**Data for single layers that contain chlorine: effective electron mass, electron affinity, effective hole mass and minimum direct gap**

This table holds calculated effective electron mass, electron affinity, effective hole mass and minimum direct gap for 7 single layers that contain chlorine. I ran the calculations in VASP 6.6.1 at the PBEsol level.

| crystal | electron mass (mₑ) | electron affinity (eV) | hole mass (mₑ) | minimum direct gap (eV) |
|---|---|---|---|---|
| CdBiSe2Cl | 0.16 | 4.9 | 0.383 | 0.8 |
| CdBiS2Cl | 0.20 | 4.7 | 0.436 | 1.3 |
| PbCl2 | 0.41 | 4.3 | 1.839 | 3.6 |
| LiBiCl4 | 0.50 | 4.6 | 1.134 | 3.1 |
| ZnPbCl6 | 1.43 | 6.1 | 3.819 | 1.8 |
| Zn3SiPb2Cl18 | 1.48 | 6.1 | 3.357 | 1.5 |
| ZnSiCl6 | 2.46 | 3.6 | 1.830 | 3.9 |

A mean electron affinity of 5.5 eV is found for the 3 crystals that contain lead, against 4.5 eV for the remaining ones. As a rule, the electron affinity falls as the minimum direct gap rises in this table, though not in every case. One deviation concerns ZnPbCl6 and CdBiS2Cl: with 1.8 eV against 1.3 eV, ZnPbCl6 has the larger minimum direct gap, yet its electron affinity, 6.1 eV, is larger than the 4.7 eV of CdBiS2Cl.